### Crystals that contain aluminium: formation energy, shear modulus and elastic constant C13

Listed here are 8 crystals that contain aluminium with their formation energy, shear modulus and elastic constant C13, calculated with MACE-MPA-0 in MACE 0.3.16. The column for mean atomic mass is derived from the formula alone. Whether every crystal here can be made is not shown by calculations of this kind. Some of them exist only on paper.

```json
[
  {"crystal": "AlCoCu", "structure": "I4mm", "formation energy (eV/atom)": -0.21, "mean atomic mass (u)": 50, "shear modulus (GPa)": 64.2, "C13 (GPa)": 131.50},
  {"crystal": "AlInO3", "structure": "R32", "formation energy (eV/atom)": -2.36, "mean atomic mass (u)": 38, "shear modulus (GPa)": 86.4, "C13 (GPa)": 109.35},
  {"crystal": "Al5Ga5As2C6", "structure": "P3m1", "formation energy (eV/atom)": 0.20, "mean atomic mass (u)": 39, "shear modulus (GPa)": 38.3, "C13 (GPa)": 83.95},
  {"crystal": "AlNiCu2", "structure": "R-3m", "formation energy (eV/atom)": -0.01, "mean atomic mass (u)": 53, "shear modulus (GPa)": 58.1, "C13 (GPa)": 79.44},
  {"crystal": "AlGaIn5N7", "structure": "R3m", "formation energy (eV/atom)": -0.17, "mean atomic mass (u)": 55, "shear modulus (GPa)": 53.4, "C13 (GPa)": 73.74},
  {"crystal": "Al5In2", "structure": "R-3m", "formation energy (eV/atom)": 0.14, "mean atomic mass (u)": 52, "shear modulus (GPa)": 10.8, "C13 (GPa)": 49.69},
  {"crystal": "VCr2AlSe6", "structure": "R3", "formation energy (eV/atom)": -0.64, "mean atomic mass (u)": 66, "shear modulus (GPa)": 36.4, "C13 (GPa)": 25.93},
  {"crystal": "AlIn2Sb3", "structure": "P3m1", "formation energy (eV/atom)": -0.12, "mean atomic mass (u)": 104, "shear modulus (GPa)": 18.8, "C13 (GPa)": 24.65}
]
```

Crystals with a higher elastic constant C13 mostly have a lower mean atomic mass. AlCoCu and AlInO3 go against this tendency. The elastic constant C13 of AlCoCu is higher (131.50 GPa against 109.35 GPa), yet its mean atomic mass is higher (50 u against 38 u). The elastic constant C13 ranges from 24.65 GPa for AlIn2Sb3 to 131.50 GPa for AlCoCu.